## Calculated maximum atomic spin moments of crystals of space group I4/mmm

We calculated the maximum atomic spin moments for 7 crystals of space group I4/mmm with vdW-DF-cx in SIESTA 5.4.2. The results are given in the table. The calculations started from structures that had been relaxed with PBEsol. The column for mean atomic mass did not come from the calculations. It was worked out from the formula.

| crystal | max. spin moment of an atom (μB) | mean atomic mass (u) |
|---|---|---|
| VPt3 | 0.50 | 159.05 |
| TiAu2 | 0.29 | 147.27 |
| Fe2Co6NiSi3 | 2.75 | 50.69 |
| Nb4CrN5 | 2.51 | 49.37 |
| Sr2RhO4 | 0.29 | 48.88 |
| Sr2CrO4 | 1.73 | 41.60 |
| K2NiF4 | 1.68 | 30.41 |

Comparing the columns for maximum atomic spin moment and mean atomic mass revealed no clear tendency in either direction.